Densities of states near the Fermi level of crystals that contain lead from calculation

I ran RPBE calculations in Quantum ESPRESSO 7.5 for 9 crystals that contain lead, and the table gives the densities of states near the Fermi level that came out of them. The crystal structures used here had already been relaxed with PBEsol. The column for mean atomic mass needs no calculation. It follows from the formula of each crystal.

| crystal | DOS within 0.2 eV of the Fermi level (states/eV per atom) | mean atomic mass (u) |
|---|---|---|
| Ge5Sn2Pb3 (I-4m2) | 0.128 | 122 |
| Co2PtPbO4 (P2/m) | 0.245 | 73 |
| Co2NiPbO4 (P2/m) | 0.320 | 56 |
| NaPbAs (P4/nmm) | 0.326 | 102 |
| Ga4SiPb (R3m) | 0.421 | 86 |
| PdPb2 (I4/mcm) | 0.489 | 174 |
| MoPbS4 (Cmmm) | 0.497 | 72 |
| Fe3Pb (Fm-3m) | 0.878 | 94 |
| RuPbS4 (Cmmm) | 0.987 | 73 |

- I find the highest density of states near the Fermi level for RuPbS4, 0.987 states/eV per atom, and the lowest for Ge5Sn2Pb3, 0.128 states/eV per atom.
- In this table I see no clear relation between the density of states near the Fermi level and the mean atomic mass.
- I find almost the same density of states near the Fermi level for PdPb2 and MoPbS4, 0.489 states/eV per atom against 0.497 states/eV per atom, while the mean atomic mass differs clearly: 174 u against 72 u.